Using PET-OMAD-S as implemented in UPET, we computed the density and Young's modulus of 8 crystals that contain tantalum, and the table shows them side by side. No calculation is behind the mean atomic mass. The formula of each crystal determines it.

```
crystal              mean atomic mass (u)  density (g/cm³)  Young's modulus (GPa)
TaNb (P4/mmm)                      136.93           12.918                     63
TaNbSe3 (Pm)                       102.15            8.692                    111
TaNb2Ru3 (P4/mmm)                  111.66           11.967                    168
TaNbSb2 (Imm2)                     129.34           10.366                    170
TaWMo10 (I4/mmm)                   110.36           11.807                    251
TaWMo2Si4Ge4 (Imm2)                 79.96            9.259                    328
Ta2Al3C4 (P6_3/mmc)                 54.54            8.215                    356
TaNbCN (P4/mmm)                     74.97           11.618                    398
```

In most rows, mean atomic mass and Young's modulus pull in opposite directions: a higher mean atomic mass usually comes with a lower Young's modulus. TaNbSb2 and TaNbSe3 do not fit the pattern. The mean atomic mass of TaNbSb2, 129.34 u, is higher than that of TaNbSe3, 102.15 u, but its Young's modulus is higher: 170 GPa versus 111 GPa.